**Table of defect formation energy, maximum shift of a host atom and maximum gap near the Fermi level for aluminium interstitials**

Each row is one of 12 aluminium interstitials. The columns hold the defect formation energy, maximum shift of a host atom and maximum gap near the Fermi level. We calculated them in VASP with PBEsol.

| crystal | crystal structure | defect | defect formation energy (eV) | max. shift of a host atom (Å) | max. gap near the Fermi level (eV) |
|---|---|---|---|---|---|
| AlN | wurtzite | Al interstitial, cell of 37 atoms | 9.662 | 1.8 | 1.8 |
| Al5AsP4 | I-4 | Al interstitial, cell of 41 atoms | 3.482 | 0.2 | 1.3 |
| AlGa2N3 | Cm | Al interstitial, cell of 37 atoms | 7.203 | 1.2 | 1.2 |
| GaAlN2 | P3m1 | Al interstitial, +1.6% biaxial strain in the (0001) plane, cell of 33 atoms | 8.217 | 0.8 | 1.1 |
| Al4C3 | R-3m | Al interstitial, +1.5% biaxial strain in the (0001) plane, cell of 50 atoms | 3.787 | 0.2 | 1.1 |
| AlSb | zinc blende | Al interstitial, cell of 55 atoms | 2.247 | 0.1 | 0.8 |
| InAlN2 | P3m1 | Al interstitial, cell of 37 atoms | 3.925 | 0.9 | 0.8 |
| Al3SbAs2 | I-4m2 | Al interstitial, cell of 31 atoms | 2.228 | 0.2 | 0.6 |
| Al5GaP6 | Pm | Al interstitial, cell of 25 atoms | 3.080 | 0.2 | 0.5 |
| Al4SbP3 | Cm | Al interstitial, cell of 33 atoms | 2.586 | 0.3 | 0.4 |
| Al4AsP3 | R3m | Al interstitial, cell of 49 atoms | 3.533 | 0.2 | 0.4 |
| AlAs | zinc blende | Al interstitial, cell of 33 atoms | 3.209 | 0.2 | 0.3 |

Compare the maximum shift of a host atom with the defect formation energy. On the whole, a larger maximum shift of a host atom comes with a higher defect formation energy. Compare the Al interstitial in Al4SbP3 with the Al interstitial in Al4C3. The maximum shift of a host atom is 0.3 Å for the Al interstitial in Al4SbP3 and 0.2 Å for the Al interstitial in Al4C3. By the tendency, you would expect the opposite of what we find: the defect formation energy of the Al interstitial in Al4SbP3 is lower, 2.586 eV against 3.787 eV. The Al interstitial in AlN has the highest defect formation energy in the table, at 9.662 eV. The Al interstitial in Al3SbAs2 has the lowest defect formation energy, at 2.228 eV. The 4 crystals that contain nitrogen have a mean defect formation energy of 7.252 eV. For the others the mean is 3.019 eV.

Each defect is neutral. Its energy is counted for atoms exchanged with the pure elements.